Calculated density of states near the Fermi level and mean nearest-neighbour distance of films with (111) faces

Calculations with PBEsol, run in VASP, supplied the density of states near the Fermi level and mean nearest-neighbour distance of the 17 films with (111) faces collected in the table below.

| crystal | crystal structure | film | DOS within 0.2 eV of the Fermi level (states/eV per atom) | mean nearest-neighbour distance (Å) |
|---|---|---|---|---|
| Mg3Sc(111) | Cu3Au type | 7.8 Å | 1.000 | 3.1353 |
| MgAg3(111) | Cu3Au type | 4.7 Å | 0.378 | 2.8686 |
| Ag2Au(111) | – | 7 Å, Ag at the surface | 0.315 | 2.8655 |
| AuPd3(111) | Cu3Au type | 6.8 Å | 1.617 | 2.7625 |
| Pd(111) | fcc | 4.5 Å | 2.383 | 2.7388 |
| Au(111) | bcc | 8.4 Å | 0.376 | 2.7174 |
| Rh2Ir3(111) | – | 11 Å, Rh at the surface | 1.332 | 2.6681 |
| Ru3Sb(111) | Cu3Au type | 9.0 Å | 1.619 | 2.6482 |
| Ru(111) | fcc | 10.9 Å | 1.240 | 2.6000 |
| Rb2WCl6(111) | Fm-3m | 11.4 Å | 1.235 | 2.5959 |
| Ni3Sn(111) | Cu3Au type | 6.4 Å | 1.348 | 2.5247 |
| Sc3Al2Ni3(111) | – | 10 Å, Ni at the surface | 0.820 | 2.5108 |
| AgRu2Ge3(111) | – | 14 Å, Ag at the surface | 0.454 | 2.4366 |
| Ni(111) | fcc | 14.0 Å | 1.724 | 2.4353 |
| FeRu(111) | – | 8 Å, Ru at the surface | 1.242 | 2.4067 |
| TiNi3(111) | Cu3Au type | 4.1 Å | 1.192 | 2.3965 |
| V(111) | – | 8 Å, V at the surface | 1.507 | 2.3817 |

Of all the crystals listed, Pd(111) has the highest density of states near the Fermi level, namely 2.383 states/eV per atom, and Ag2Au(111) the lowest, namely 0.315 states/eV per atom. The mean nearest-neighbour distance and the density of states near the Fermi level show no clear connection in this table. Averaged over the 3 crystals that contain silver, the density of states near the Fermi level comes to 0.382 states/eV per atom. The remaining crystals average 1.331 states/eV per atom. A near tie in mean nearest-neighbour distance (2.7388 Å for Pd(111), 2.7174 Å for Au(111)) does not carry over to the density of states near the Fermi level, which is 2.383 states/eV per atom for Pd(111) and 0.376 states/eV per atom for Au(111).